**Minimum direct gaps of crystals that contain oxygen**

We calculated the minimum direct gaps of 14 crystals that contain oxygen with HSE06, running the calculations in VASP 6.6.1. The table gathers the results. The structures used here were relaxed beforehand with PBE, another method. Note the difference in origin: the mean atomic mass follows from the formula, not from the calculations.

```
crystal             minimum direct gap (eV)  mean atomic mass (u)
ZnO (zinc blende)                       2.3                    41
NaLiTa2O4 (P-3m1)                       2.6                    57
Li3CuO3 (P4_2/mnm)                      2.9                    19
Li3AgO3 (P4_2/mnm)                      2.9                    25
ScNbO4 (Cmmm)                           3.6                    34
La2LuAlO6 (P4/mmm)                      3.7                    58
HfTiO4 (Cmmm)                           3.7                    48
HfTiO4 (P-42_1m)                        3.9                    48
HfTiO4 (P2_1)                           4.1                    48
Li3NbTe4O12 (P1)                        4.3                    41
Ca2ScTaO6 (Pmm2)                        4.6                    40
Y2Hf2O7 (Fd-3m)                         4.9                    59
ScGa3B4O12 (R32)                        5.6                    24
Si2N2O (Cmc2_1)                         6.4                    20
```

Knowing the minimum direct gap of a crystal in this table tells you little about its mean atomic mass. Splitting the table helps here. Crystals that contain lithium, 4 in all, average 3.2 eV in minimum direct gap, and the rest average 4.3 eV.